# Table of densities of states near the Fermi level for crystals that contain indium

For 18 crystals that contain indium, the densities of states near the Fermi level were calculated with PBE in Quantum ESPRESSO 7.5 and collected in the table below. The mean atomic mass was worked out from the formula and was not part of the computed results.

```
crystal     structure  DOS within 0.2 eV of the Fermi level (states/eV per atom)  mean atomic mass (u)
In4Sn            C2/m                                                       0.45                115.60
Li4InGe         P-6m2                                                       0.32                 35.87
SrAl2In2         Imm2                                                       0.27                 74.24
Ta2InC       P6_3/mmc                                                       0.42                122.18
Hf4InAg          C2/m                                                       0.53                156.11
In2Au2Bi         P3m1                                                       0.42                166.51
In4CuAg          I422                                                       0.41                105.12
In2TeN           R-3m                                                       0.38                 92.81
InB2Sb3          Imm2                                                       0.11                 83.62
InAuPd2       Heusler                                                       0.39                131.16
In2Au3          P-3m1                                                       0.30                164.11
SrInN        P4_2/mmc                                                       0.49                 72.15
Ga2In2SbN3       Amm2                                                       0.19                 66.61
In3B5C           Amm2                                                       0.22                 45.61
Ti4AlInO2       P-6m2                                                       0.66                 45.66
InB4Sb4As         R3m                                                       0.23                 72.00
GaIn2AuSb4        R3m                                                       0.47                122.92
AlIn3AsP3        Pmmm                                                       0.53                 67.41
```

The density of states near the Fermi level was highest for Ti4AlInO2 and lowest for InB2Sb3, with values of 0.66 states/eV per atom and 0.11 states/eV per atom. No clear connection between the density of states near the Fermi level and the mean atomic mass appeared in these data. The 3 crystals that contain boron had a mean density of states near the Fermi level of 0.19 states/eV per atom, the others one of 0.42 states/eV per atom. These calculations did not show whether all of these crystals can be made, and some of them exist only on paper.